### Calculated band gap, Debye temperature, elastic constant C12 and volume per atom of crystals that contain oxygen

We calculated the band gap, Debye temperature, elastic constant C12 and volume per atom of 15 crystals that contain oxygen using r2SCAN as implemented in the unnamed code. The table below collects the values.

<table>
<tr><th>crystal</th><th>band gap (eV)</th><th>elastic Debye temperature (K)</th><th>C12 (GPa)</th><th>volume per atom (Å³)</th></tr>
<tr><td>BaWO4 (I4_1/a)</td><td>5.25</td><td>265</td><td>57.44</td><td>16.8</td></tr>
<tr><td>Rb2KTa2NbO9 (P3m1)</td><td>2.80</td><td>312</td><td>92.50</td><td>13.2</td></tr>
<tr><td>Y2O3 (P-4m2)</td><td>2.08</td><td>422</td><td>109.49</td><td>15.6</td></tr>
<tr><td>RuPbO3 (cubic perovskite)</td><td>0.00</td><td>428</td><td>110.04</td><td>12.4</td></tr>
<tr><td>HfCdO3 (R3c)</td><td>3.06</td><td>430</td><td>159.53</td><td>12.8</td></tr>
<tr><td>Sc2InCuO4 (P-6m2)</td><td>0.00</td><td>474</td><td>68.09</td><td>13.5</td></tr>
<tr><td>Ba2AlOsO6 (Fm-3m)</td><td>0.60</td><td>512</td><td>134.96</td><td>12.4</td></tr>
<tr><td>BaCaSn2O6 (P4/mmm)</td><td>2.07</td><td>540</td><td>98.26</td><td>13.5</td></tr>
<tr><td>KLaSn2O6 (Fm-3m)</td><td>2.30</td><td>553</td><td>95.42</td><td>13.3</td></tr>
<tr><td>ZrHfGe2O8 (I-4)</td><td>4.73</td><td>571</td><td>181.45</td><td>10.4</td></tr>
<tr><td>AlGaO3 (cubic perovskite)</td><td>0.00</td><td>610</td><td>138.53</td><td>9.5</td></tr>
<tr><td>AlCuO2 (P6_3/mmc)</td><td>2.26</td><td>642</td><td>81.43</td><td>9.9</td></tr>
<tr><td>BaCaTi2O6 (Fm-3m)</td><td>2.24</td><td>696</td><td>111.47</td><td>12.1</td></tr>
<tr><td>Mg2SiSnO6 (R3)</td><td>4.40</td><td>708</td><td>142.67</td><td>9.9</td></tr>
<tr><td>TiO2 (P4_2/mnm)</td><td>2.22</td><td>807</td><td>198.32</td><td>10.4</td></tr>
</table>

At one end of the range was TiO2, with a Debye temperature of 807 K. At the other was BaWO4, with 265 K. Broadly, the crystals with the larger volumes per atom were those with the lower Debye temperatures.

Not every pair followed this tendency. BaCaSn2O6 had the larger volume per atom (13.5 Å³ against 12.4 Å³ for RuPbO3), yet its Debye temperature was higher: 540 K against 428 K. Rb2KTa2NbO9 and KLaSn2O6 matched closely in volume per atom, with 13.2 Å³ and 13.3 Å³, while their Debye temperatures of 312 K and 553 K were clearly apart.

Not all of these crystals were necessarily makeable, and calculations like these could not tell. Some existed only on paper.